**Calculated maximum shift of a host atom and outward shift of the neighbours of point defects in crystals that contain copper**

This step of the workflow collects the maximum shift of a host atom and outward shift of the neighbours of 8 point defects in crystals that contain copper, each calculated with EAM using LAMMPS 22 Jul 2025.

| crystal | crystal structure | defect | max. shift of a host atom (Å) | mean outward shift of neighbours (Å) |
|---|---|---|---|---|
| Cu3Au | Cu3Au type | Cu-on-Au antisite, cell of 32 atoms | 0.05 | -0.05 |
| CuW | P4/mmm | Cu-on-W antisite, −3% biaxial strain in the (001) plane, cell of 32 atoms | 0.13 | -0.04 |
| Al3Cu | C2/m | Cu-on-Al antisite (next to 9 Al and 3 Cu), cell of 48 atoms | 0.11 | -0.04 |
| CoNiCu | P3m1 | Co vacancy, cell of 26 atoms | 0.05 | -0.03 |
| Fe2Co3Cu3 | P4mm | Co vacancy (next to 4 Co, 4 Cu and 4 Fe), cell of 31 atoms | 0.04 | -0.03 |
| Cu | hcp | Cu vacancy, cell of 35 atoms | 0.03 | -0.02 |
| Ni2Cu | CdI2 type | Ni-on-Cu antisite, cell of 27 atoms | 0.01 | 0.00 |
| CoCu | WC type | Cu-on-Co antisite, cell of 36 atoms | 0.01 | 0.01 |

The largest outward shift of the neighbours in the table belongs to the Cu-on-Co antisite in CoCu (0.01 Å), and the smallest to the Cu-on-Au antisite in Cu3Au (-0.05 Å). As a general tendency, the outward shift of the neighbours and the maximum shift of a host atom move in opposite directions: crystals whose outward shift of the neighbours is larger usually have a smaller maximum shift of a host atom. This does not hold for the Cu-on-W antisite in CuW and the Cu-on-Au antisite in Cu3Au. Although the Cu-on-W antisite in CuW has the larger outward shift of the neighbours of the two (-0.04 Å against -0.05 Å), its maximum shift of a host atom is larger, at 0.13 Å against 0.05 Å.